This page gives calculated formation energy, effective electron mass and minimum direct gap for 7 crystals of space group P4/mmm. The calculations were done in Quantum ESPRESSO at the PBEsol level.

```
crystal     formation energy (eV/atom)  electron mass (mₑ)  minimum direct gap (eV)
KLaHf2O6                        −3.355                 0.6                    3.638
ZrAl2PbO6                       −2.598                 0.7                    2.653
SrZrAl2O6                       −3.044                 0.6                    2.326
Ba3HfTi2O9                      −3.296                 0.6                    1.932
TiGe2SnO6                       −1.565                 0.3                    1.925
CsRbPb2Br6                      −1.382                 0.2                    1.415
Mg2ZrHfO6                       −2.632                 0.2                    1.093
```

On the whole, the minimum direct gap and the effective electron mass go up together: a larger minimum direct gap tends to come with a larger effective electron mass. KLaHf2O6 and ZrAl2PbO6 do not follow this. The minimum direct gap of KLaHf2O6 is larger (3.638 eV versus 2.653 eV), but its effective electron mass of 0.6 mₑ is smaller than the 0.7 mₑ of ZrAl2PbO6. KLaHf2O6 comes out with the largest minimum direct gap, at 3.638 eV, while Mg2ZrHfO6 has the smallest minimum direct gap, at 1.093 eV. The minimum direct gap hardly differs between Ba3HfTi2O9 (1.932 eV) and TiGe2SnO6 (1.925 eV). The effective electron mass does, though: 0.6 mₑ for Ba3HfTi2O9, 0.3 mₑ for TiGe2SnO6.